Calculated density, Poisson's ratio, minimum optical phonon frequency and Debye temperature of crystals of space group Pm-3m that contain tellurium

Below are 6 crystals of space group Pm-3m that contain tellurium with their density, Poisson's ratio, minimum optical phonon frequency and Debye temperature, all computed with PBEsol using VASP.

```
crystal   density (g/cm³)  Poisson's ratio  min. optical phonon at Γ (cm⁻¹)  elastic Debye temperature (K)
Ba3SrTe4              5.2            0.263                            41.12                            182
Ca4Te3Se              4.3            0.239                            55.92                            266
Ba4Te3Se              5.2            0.265                            42.37                            183
K3TeF                 3.1            0.227                            78.70                            240
Sr4Te3S               4.7            0.243                            27.51                            230
SnPb3Te4              7.9            0.246                            22.56                            194
```

A higher density generally goes with a lower minimum optical phonon frequency here, though not in every case. Not every pair fits. Although the density of Ba4Te3Se is higher than that of Sr4Te3S (5.2 g/cm³, 4.7 g/cm³), its minimum optical phonon frequency, 42.37 cm⁻¹, is higher than the 27.51 cm⁻¹ of Sr4Te3S. SnPb3Te4 has the highest density in the table (7.9 g/cm³), and K3TeF has the lowest density (3.1 g/cm³).